## Overview of elastic constant C12, elastic constant C44, shear modulus and volume per atom in crystals that contain tin

The table lists the elastic constant C12, elastic constant C44, shear modulus and volume per atom of 9 crystals that contain tin, calculated with PET-OMAD-S+D3(BJ) in UPET 0.3.1.

| crystal | structure | C12 (GPa) | C44 (GPa) | shear modulus (GPa) | volume per atom (Å³) |
|---|---|---|---|---|---|
| SiSnC2 | P6_3mc | 109 | 81 | 100.87 | 12.82 |
| SnC7 | P-43m | 191 | 250 | 198.42 | 7.86 |
| Si4SnC5 | R3m | 109 | 117 | 144.86 | 11.20 |
| Rb2GeSnBr6 | P4/mmm | 6 | 6 | 11.71 | 33.59 |
| Ge3Sn3N8 | P-6 | 73 | 51 | 56.06 | 13.69 |
| MgSnN2 | I-42d | 107 | 90 | 58.76 | 13.65 |
| Si7SnC8 | R3m | 105 | 126 | 151.79 | 10.80 |
| BaSnO3 | cubic perovskite | 88 | 97 | 100.72 | 13.77 |
| Si4SnC5 | P3m1 | 107 | 121 | 148.74 | 11.20 |

Most crystals with a higher shear modulus also show a higher elastic constant C44, although the pattern is not strict. The tendency does not hold for SiSnC2 and MgSnN2. With 100.87 GPa against 58.76 GPa, SiSnC2 leads in shear modulus, while its elastic constant C44 of 81 GPa is lower than the 90 GPa of MgSnN2.

For the 5 crystals that contain carbon, the mean shear modulus comes to 148.94 GPa. The remaining crystals average 56.81 GPa. The highest shear modulus in the table belongs to SnC7 (198.42 GPa), the lowest to Rb2GeSnBr6 (11.71 GPa).